**Calculated elastic constant C11, Young's modulus, electron mean free path at 300 K and phonon-limited resistivity at 300 K for crystals of space group I4_1/amd**

Using the unnamed code with PBEsol, we obtained the elastic constant C11, Young's modulus, electron mean free path at 300 K and phonon-limited resistivity at 300 K of 7 crystals of space group I4_1/amd, listed in the table below.

| crystal | C11 (GPa) | Young's modulus (GPa) | electron mean free path at 300 K (nm) | resistivity from phonons at 300 K (μΩ cm) |
|---|---|---|---|---|
| Sc2N | 238 | 194.7 | 2.59 | 75 |
| ZrTiC2 | 501 | 413.8 | 16.46 | 20 |
| HfTiC2 | 532 | 441.2 | 18.21 | 17 |
| MoB2 | 543 | 448.1 | 2.71 | 25 |
| HfNbC2 | 642 | 506.3 | 6.05 | 21 |
| TiNbC2 | 667 | 530.8 | 7.17 | 17 |
| TaB2 | 556 | 532.2 | 7.63 | 8 |

Crystals with a higher elastic constant C11 mostly have a higher Young's modulus as well. HfNbC2 and TaB2 go against this tendency. HfNbC2 has the higher elastic constant C11 (642 GPa against 556 GPa), yet its Young's modulus, 506.3 GPa, is lower than that of TaB2, 532.2 GPa. At the top of the Young's modulus range stands TaB2 with 532.2 GPa. At the bottom stands Sc2N with 194.7 GPa.